Calculated minimum direct gap and density for crystals of space group R-3

Calculated minimum direct gap and density of 19 crystals of space group R-3. Method r2SCAN, program unnamed.

```
crystal,minimum direct gap (eV),density (g/cm³)
La2O3,4.3,5.73
TaNbAg2O6,2.0,8.02
ZnPbO3,0.4,8.68
MgZrF6,7.6,3.01
MgSiO3,7.2,3.81
AlGaO3,5.1,5.30
Ca2ScBiO6,3.0,5.42
NbGaF6,3.6,2.54
ZrZnF6,6.8,3.78
TlAsF6,5.5,5.39
La2HfPbO6,2.9,7.79
MgHfSe3,2.1,6.09
GaIn3O6,2.1,6.84
RbPF6,8.6,3.37
MgHfO3,5.6,7.27
SnPb3O6,1.8,9.64
InCuC2O6,0.7,4.75
MoSnH2O6,2.2,5.89
ZrZnO3,4.5,5.83
```

RbPF6 tops the table in minimum direct gap with 8.6 eV, and ZnPbO3 comes last with 0.4 eV. Mostly, a crystal with a larger minimum direct gap has a lower density. An exception is MgHfO3: its minimum direct gap is larger than that of InCuC2O6 (5.6 eV against 0.7 eV), yet its density is higher (7.27 g/cm³ against 4.75 g/cm³). 5 crystals contain fluorine. Their mean minimum direct gap is 6.4 eV, that of the others 3.1 eV.